Using VASP with r2SCAN, we computed the lattice parameter a, elastic constant C44 and shear modulus of 14 crystals with the cubic Laves structure, and the table reports the results.

```
crystal   a (Å)  C44 (GPa)  shear modulus (GPa)
BaAl2    8.4986         33                 32.9
SrAl2    8.2558         42                 41.1
LaAl2    8.1249         45                 49.7
CaAl2    7.9864         47                 46.8
CaPd2    7.6801         49                 40.0
ZrCr2    7.0927         55                 51.3
YAl2     7.8502         60                 66.7
ZrMo2    7.5999         67                 60.0
ScAl2    7.5550         74                 78.3
MgW2     7.5651         83                 67.5
ThPt2    7.8028         84                 72.5
V2W      6.9683         96                 99.9
ZrW2     7.6357        103                 93.7
ZrCo2    6.8390        105                 92.3
```

The lattice parameter a ranges from 6.8390 Å for ZrCo2 to 8.4986 Å for BaAl2. A higher elastic constant C44 is mostly accompanied by a smaller lattice parameter a in this set, though not in every case. Compared with ZrCr2, ThPt2 has a higher elastic constant C44 (84 GPa versus 55 GPa) but a lattice parameter a that is larger (7.8028 Å versus 7.0927 Å), contrary to the general tendency. ZrW2 and ScAl2 also depart from the trend. Although ZrW2 has the higher elastic constant C44 of the two, 103 GPa compared with 74 GPa, its lattice parameter a is larger, 7.6357 Å against 7.5550 Å.